The following table holds volume per atom, band gap and density of 8 crystals that contain arsenic, as computed with r2SCAN in VASP. We take the mean atomic mass from the formula, not from the calculations.

```
crystal             volume per atom (Å³)  band gap (eV)  density (g/cm³)  mean atomic mass (u)
SbAsTe2Se (Imm2)                   28.51           0.00             6.18                   106
Zn6Sb3As (R-3m)                    23.46           0.00             5.89                    83
AlGa3In2Sb5As (Cm)                 29.88           0.00             5.32                    96
AlIn6As6P (Cm)                     27.16           0.46             5.22                    85
AlInAsN (R3m)                      18.58           0.00             5.16                    58
BAs (R-3m)                         13.88           0.48             5.13                    43
Ga4As3F3 (Cm)                      18.59           1.32             5.01                    56
CaAs3 (C2/m)                       23.44           0.00             4.69                    66
```

We see a general tendency for a larger volume per atom to go with a higher mean atomic mass. Compare AlGa3In2Sb5As with SbAsTe2Se: the volume per atom of AlGa3In2Sb5As is larger (29.88 Å³ against 28.51 Å³), and still its mean atomic mass is lower, at 96 u against 106 u. For the volume per atom, AlGa3In2Sb5As leads the table with 29.88 Å³, and BAs comes last with 13.88 Å³.